# Calculated effective electron mass, mean nearest-neighbour distance, minimum direct gap and effective hole mass of crystals that contain antimony

This table covers 13 crystals that contain antimony. The effective electron mass, mean nearest-neighbour distance, minimum direct gap and effective hole mass shown for each were computed with LDA, and the runs were done in VASP.

| crystal | structure | electron mass (mₑ) | mean nearest-neighbour distance (Å) | minimum direct gap (eV) | hole mass (mₑ) |
|---|---|---|---|---|---|
| Cs2Hg2Sb2SeS5 | Cm | 0.249 | 2.66 | 1.31 | 0.6 |
| Al6Sb5As | P3m1 | 0.119 | 2.60 | 0.40 | 0.2 |
| Al3Sb2As | Imm2 | 0.352 | 2.52 | 1.04 | 0.2 |
| Al2SbAs | Pmn2_1 | 0.345 | 2.49 | 0.79 | 0.3 |
| Al3GaSbAs3 | Cm | 0.276 | 2.46 | 1.02 | 0.2 |
| Ga5SbAs2P2 | I-4m2 | 0.055 | 2.41 | 0.48 | 0.1 |
| Ba6Na2BiSbO12 | R-3 | 0.649 | 2.24 | 2.37 | 2.2 |
| B6Sb5As | P3m1 | 0.313 | 2.20 | 0.85 | 0.2 |
| NbSbC2 | R3m | 0.396 | 2.09 | 1.32 | 0.5 |
| B3SbAsP | Imm2 | 0.334 | 2.05 | 0.50 | 0.2 |
| Li2NbSbO6 | R-3 | 0.764 | 1.94 | 3.44 | 2.0 |
| TaSbO5 | Pm | 0.491 | 1.91 | 2.22 | 2.0 |
| SbPO5 | C2/c | 0.666 | 1.64 | 3.01 | 2.6 |

In this table, SbPO5 has the largest effective hole mass, at 2.6 mₑ, and Ga5SbAs2P2 the smallest, at 0.1 mₑ. As a rule, the minimum direct gap is larger where the effective hole mass is larger, with some exceptions.

The trend does not hold for Al2SbAs and Al3Sb2As. With 0.3 mₑ against 0.2 mₑ, Al2SbAs has the larger effective hole mass, and still its minimum direct gap, at 0.79 eV, is smaller than that of Al3Sb2As, at 1.04 eV. The mean effective hole mass is 2.2 mₑ for the 4 crystals that contain oxygen and 0.3 mₑ for all others.